Calculated density and band gap of crystals that contain arsenic

Listed are 6 crystals that contain arsenic together with their density and band gap. The values were calculated in SIESTA with BLYP. The mean atomic mass in the table is not a result of the calculations but follows directly from the chemical formula. Band gaps calculated with BLYP are usually smaller than measured ones.

```
crystal	structure	mean atomic mass (u)	density (g/cm³)	band gap (eV)
B6As	R-3m	19.97	3.371	2.435
CaZrAs2	R-3m	70.29	4.804	0.000
Nb4AsP3	C2	67.43	6.450	0.000
Li3AsO4	Pmn2_1	19.97	2.912	3.761
YSc2As3	P4/mmm	67.26	4.829	0.000
Al4AsP3	R3m	34.47	2.533	1.696
```

Crystals with a larger band gap tend, on the whole, to have a lower mean atomic mass.